# Films with (111) faces and their work function and density of states near the Fermi level

This update covers 6 films with (111) faces, with the work function and density of states near the Fermi level of each calculated with PW91 in SIESTA 5.4.2. For the geometry, we relied on structures relaxed earlier with PBEsol.

```
crystal     crystal structure    film  work function (eV)  DOS within 0.2 eV of the Fermi level (states/eV per atom)
NiAs2(111)           fluorite  13.4 Å               4.760                                                       0.46
ScIn3(111)         Cu3Au type  12.9 Å               3.843                                                       0.55
MnPt3(111)         Cu3Au type   6.7 Å               5.271                                                       1.02
Ta3Cu(111)         Cu3Au type   7.0 Å               4.369                                                       1.02
Fe3Pt(111)         Cu3Au type   4.2 Å               4.601                                                       1.09
MnNi3(111)         Cu3Au type   4.0 Å               4.499                                                       1.10
```

None of the other crystals reaches the density of states near the Fermi level of MnNi3(111), which is 1.10 states/eV per atom, and none goes below that of NiAs2(111), which is 0.46 states/eV per atom. Across these crystals, the work function does not follow the density of states near the Fermi level in any obvious direction.